Calculated change in volume per atom and distance to the site's neighbours for point defects in crystals that contain selenium

Using PET-MAD-S 1.6 in UPET 0.3.1, the change in volume per atom and distance to the site's neighbours were calculated for 12 point defects in crystals that contain selenium, and the results are tabulated below.

```
crystal      crystal structure                      defect  change in volume (%)  mean distance to neighbours (Å)
Ir2Se3                    Pbcn                    12.5% Co                -1.422                             2.44
Cd6Te2SeS3                P3m1  Zn-doped, cell of 36 atoms                -1.288                             2.49
Ga2Se3                      Cc  Cl-doped, cell of 50 atoms                 0.563                             2.57
Cu3AsSe4                 I-42m  Sb-doped, cell of 32 atoms                 1.232                             2.56
InCuSe2                  I-42d                    12.5% Si                -1.926                             2.35
Zn3CdTe2Se2                 Pm   P-doped, cell of 32 atoms                -0.827                             2.36
ZnCu2GeSe4               I-42m  Al-doped, cell of 32 atoms                 0.384                             2.44
SnPb2TeSe2                C2/m  Sb-doped, cell of 30 atoms                -0.148                             3.01
Pb4TeSeS2                   Cm                    12.5% As                 0.661                             3.00
ZnCd2Se3                  P3m1  Al-doped, cell of 36 atoms                 0.260                             2.47
PbSe                 rock salt   I-doped, cell of 32 atoms                 1.914                             3.31
Zn2CdSe3                P6_3mc  Li-doped, cell of 36 atoms                 0.334                             2.53
```

I-doped PbSe has the largest distance to the site's neighbours (3.31 Å), while InCuSe2 with 12.5% Si has the smallest distance to the site's neighbours (2.35 Å). On the whole, the distance to the site's neighbours rises with the change in volume per atom. Sb-doped Cu3AsSe4 and Sb-doped SnPb2TeSe2 run against this: Sb-doped Cu3AsSe4 has the larger change in volume per atom (1.232 % against -0.148 %), yet its distance to the site's neighbours is smaller, 2.56 Å against 3.01 Å. Crystals that contain lead (3 in the table) average 3.11 Å in distance to the site's neighbours, and the rest 2.47 Å.